Volume per atom, density of states near the Fermi level, formation energy and minimum optical phonon frequency in crystals that contain palladium

The table lists the volume per atom, density of states near the Fermi level, formation energy and minimum optical phonon frequency of 18 crystals that contain palladium, calculated with HSE06 in the unnamed code.

```
crystal    structure  volume per atom (Å³)  DOS within 0.2 eV of the Fermi level (states/eV per atom)  formation energy (eV/atom)  min. optical phonon at Γ (cm⁻¹)
Cu4PdSn           C2                  14.1                                                        0.2                       -0.19                               82
NiCuPdSn        Pmmm                  14.3                                                        0.3                       -0.32                              116
NiCuPdSb        Pmmm                  14.4                                                        0.4                       -0.25                               79
InCuPd2       I4/mmm                  15.4                                                        0.2                       -0.59                              119
Pd5Sn            R32                  15.6                                                        0.4                       -0.48                               66
Pd4SiGe       P4/mmm                  15.8                                                        0.2                       -0.68                               93
PdSi2       fluorite                  15.9                                                        0.3                       -0.23                              251
Al3Pd2         P-3m1                  15.9                                                        0.2                       -0.92                              148
AuPd2Sn       P4/mmm                  16.9                                                        0.5                       -0.47                               56
AgPd2Sn       P4/mmm                  16.9                                                        0.4                       -0.46                               68
Ta3Pd          Pm-3n                  17.2                                                        0.7                       -0.21                               71
InPd2Sn       P4/mmm                  18.6                                                        0.3                       -0.42                               20
SrCuPdGe2      I-4m2                  19.4                                                        0.4                       -0.57                               47
In4NiPd       P4/mmm                  20.7                                                        0.3                       -0.37                               80
InAu2PdSb       P3m1                  21.7                                                        0.3                       -0.14                               69
In4AuPd       P4/mmm                  22.7                                                        0.3                       -0.41                               68
AuPdSn4       P4/mmm                  23.9                                                        0.4                       -0.25                               33
PdSnCl6          R-3                  25.0                                                        0.5                       -0.63                             -711
```

Crystals with a higher density of states near the Fermi level tend to have a lower minimum optical phonon frequency. Ta3Pd and InPd2Sn run counter to this trend. The density of states near the Fermi level is 0.7 states/eV per atom for Ta3Pd and 0.3 states/eV per atom for InPd2Sn, whereas the minimum optical phonon frequency is 71 cm⁻¹ and 20 cm⁻¹, so that the minimum optical phonon frequency of Ta3Pd is higher despite its higher density of states near the Fermi level. The minimum optical phonon frequency of PdSi2, 251 cm⁻¹, is the highest minimum optical phonon frequency in the set. At the other end lies PdSnCl6, with -711 cm⁻¹.

Imaginary phonon frequencies are listed in the table as negative values. Each such entry indicates that the structure is not stable in this form.